For this sheet I ran rSCAN calculations in VASP on 8 crystals that contain tantalum. The table gives the resulting density and mean nearest-neighbour distance. I did not calculate the mean atomic mass. It is fixed by the chemical formula alone.

```
crystal,density (g/cm³),mean nearest-neighbour distance (Å),mean atomic mass (u)
HfTaN2 (P-6m2),14.6,2.22,96.9
TaMoN2 (P6_3/mmc),12.2,2.18,76.2
TaNbN2 (Pc),11.5,2.22,75.5
Ta2MoB6 (R-3m),10.7,1.97,58.1
TaSn (P6_3/mmc),9.1,2.74,149.8
RbTaN2 (R-3m),8.4,2.32,73.6
TaGe2B (P3m1),8.2,2.27,84.3
LaScTa2O8 (P2),7.3,1.98,56.1
```

In this table TaSn has the largest mean nearest-neighbour distance, 2.74 Å, and Ta2MoB6 the smallest, 1.97 Å. In most cases, the crystal with the higher mean atomic mass also has the larger mean nearest-neighbour distance. I note an exception in HfTaN2 and RbTaN2: HfTaN2 has the higher mean atomic mass (96.9 u, against 73.6 u for RbTaN2), while its mean nearest-neighbour distance of 2.22 Å is smaller than the 2.32 Å of RbTaN2.